We ran PBEsol calculations in the unnamed plane-wave code for 7 crystals that contain scandium. The table shows the resulting transverse speed of sound, band gap and Young's modulus.

```
crystal	structure	transverse speed of sound (km/s)	band gap (eV)	Young's modulus (GPa)
Sc2AlN3	Immm	6.111	0.404	386.31
Y3Sc4N7	R-3m	5.231	0.000	340.55
Sc2O3	R-3c	4.617	4.206	221.03
Sc3Al3Ga5BN12	P31m	3.890	2.296	183.73
Sc2AsO	R-3m	3.663	0.000	170.82
ScCu2N2Cl	P-6m2	3.048	0.000	129.35
Y2ScCu2AgO6	C2	2.650	2.495	101.31
```

The transverse speed of sound and the Young's modulus put the crystals in the same order, without exception. The transverse speed of sound ranges from 2.650 km/s for Y2ScCu2AgO6 to 6.111 km/s for Sc2AlN3.